For 11 crystals of space group P-6m2 that contain nickel, the density and mean nearest-neighbour distance were calculated with PBEsol using the unnamed code, and the results are collected in the table below. The mean atomic mass is not a calculated result but follows directly from the chemical formula.

\begin{tabular}{lrrr}
\hline
crystal & mean atomic mass (u) & density (g/cm³) & mean nearest-neighbour distance (Å) \\
\hline
Sr2NiCuSb2 & 90.17 & 6.0 & 2.80 \\
NiIr11 & 181.09 & 21.7 & 2.67 \\
Sr2NiCuAs2 & 74.55 & 5.8 & 2.65 \\
In2Ni3Ag & 85.60 & 8.7 & 2.57 \\
Sr2NiCuP2 & 59.90 & 5.1 & 2.57 \\
Ni2TeSe & 80.99 & 8.3 & 2.52 \\
LaAlNi4 & 66.78 & 7.7 & 2.50 \\
La2AlGaNi8 & 70.34 & 8.1 & 2.50 \\
LaGaNi4 & 73.90 & 8.5 & 2.50 \\
In2Ni3Cu & 78.21 & 8.4 & 2.49 \\
TiNi6Si4 & 46.58 & 6.6 & 2.28 \\
\hline
\end{tabular}

There is a general tendency for the mean nearest-neighbour distance to be larger where the mean atomic mass is higher, although the pattern is not strict. One departure from the trend involves In2Ni3Cu and Sr2NiCuP2. The mean atomic mass is 78.21 u for In2Ni3Cu and 59.90 u for Sr2NiCuP2, whereas the mean nearest-neighbour distance is 2.49 Å and 2.57 Å respectively, so the mean nearest-neighbour distance of In2Ni3Cu is smaller despite its higher mean atomic mass.